Gap between filled and empty levels and maximum atomic spin moment in a set of point defects in crystals that contain silicon

The gap between filled and empty levels and maximum atomic spin moment shown for the following 6 point defects in crystals that contain silicon were obtained by calculation, with r2SCAN as the method and VASP as the code. Structural relaxation was done beforehand, with PBEsol.

```
crystal    crystal structure                                      defect  gap between filled and empty levels (eV)  max. spin moment of an atom (μB)
Si3N4                 P6_3/m                                     3.12% C                                      1.80                             0.388
Si2GeSnO8                 Pm                  Bi-doped, cell of 48 atoms                                      0.21                             0.175
MgSiN2                Pna2_1                                      25% Al                                      0.00                             0.126
SiO2                    Ima2                                     12.5% N                                      1.66                             0.577
Si5GeN8                   Pm  Si vacancy (site 5 of 5), cell of 27 atoms                                      0.00                             0.742
SiGe5N8                   Pm  Ge vacancy (site 3 of 5), cell of 27 atoms                                      0.00                             0.798
```

There is no clear connection between the maximum atomic spin moment and the gap between filled and empty levels of these crystals. On average, the gap between filled and empty levels is 0.07 eV for the 3 crystals that contain germanium, and 1.15 eV for the rest.